The following table holds calculated values of the band gap, shear modulus, Debye temperature and Poisson's ratio for 7 crystals of space group C2/m that contain arsenic. The calculations were done with PBEsol in the unnamed plane-wave code.

| crystal | band gap (eV) | shear modulus (GPa) | elastic Debye temperature (K) | Poisson's ratio |
|---|---|---|---|---|
| Sc6As2S | 0.0 | 52 | 430.17 | 0.246 |
| Bi4AsIO4 | 0.0 | 37 | 245.41 | 0.252 |
| TaAsP | 0.0 | 112 | 440.81 | 0.221 |
| SrCaCd4As4 | 0.2 | 31 | 259.62 | 0.261 |
| Ru3OsAs8 | 0.5 | 118 | 465.45 | 0.221 |
| Ac4AsPH4Br2 | 1.3 | 39 | 267.59 | 0.219 |
| MgAs2O6 | 2.5 | 36 | 426.99 | 0.216 |

The band gap and the Poisson's ratio broadly run in opposite directions: the crystals with a larger band gap mostly have a lower Poisson's ratio. Against this tendency, SrCaCd4As4 has a larger band gap than Sc6As2S (0.2 eV against 0.0 eV) and still a higher Poisson's ratio (0.261 against 0.246).